Results for tantalum vacancies in crystals that contain carbon: maximum shift of a host atom, outward shift of the neighbours and density of states near the Fermi level

You'll find 7 tantalum vacancies in crystals that contain carbon listed below together with their maximum shift of a host atom, outward shift of the neighbours and density of states near the Fermi level, each calculated with r2SCAN using VASP.

<table>
<tr><th>crystal</th><th>crystal structure</th><th>defect</th><th>max. shift of a host atom (Å)</th><th>mean outward shift of neighbours (Å)</th><th>DOS within 0.4 eV of the Fermi level (states/eV per atom)</th></tr>
<tr><td>ZrTa5C6</td><td>P-3m1</td><td>Ta vacancy (site 1 of 3), cell of 35 atoms</td><td>0.10</td><td>0.08</td><td>0.258</td></tr>
<tr><td>TaNbC2</td><td>P2/m</td><td>Ta vacancy (site 1 of 2), cell of 23 atoms</td><td>0.11</td><td>0.06</td><td>0.294</td></tr>
<tr><td>TiTa3C4</td><td>Cmmm</td><td>Ta vacancy (site 1 of 2), cell of 31 atoms</td><td>0.14</td><td>0.06</td><td>0.222</td></tr>
<tr><td>Ta2C</td><td>CdI2 type</td><td>Ta vacancy, cell of 26 atoms</td><td>0.09</td><td>0.09</td><td>0.369</td></tr>
<tr><td>ScTaC2</td><td>Pmmn</td><td>Ta vacancy, cell of 31 atoms</td><td>0.16</td><td>0.12</td><td>0.285</td></tr>
<tr><td>Ta3AlC2</td><td>P6_3/mmc</td><td>Ta vacancy (3-fold site), cell of 47 atoms</td><td>0.12</td><td>0.00</td><td>0.234</td></tr>
<tr><td>TaNbC</td><td>P3m1</td><td>Ta vacancy, cell of 26 atoms</td><td>0.09</td><td>0.09</td><td>0.421</td></tr>
</table>

The table suggests that the maximum shift of a host atom tends to be smaller in crystals whose density of states near the Fermi level is higher, at least as a rule. There are exceptions, such as the Ta vacancy in ScTaC2 compared with the Ta vacancy in Ta3AlC2. The density of states near the Fermi level is higher for the Ta vacancy in ScTaC2, at 0.285 states/eV per atom rather than 0.234 states/eV per atom, and yet the maximum shift of a host atom is larger, at 0.16 Å rather than 0.12 Å. The Ta vacancy in TaNbC has the highest density of states near the Fermi level in the table, at 0.421 states/eV per atom, and the Ta vacancy in TiTa3C4 the lowest, at 0.222 states/eV per atom.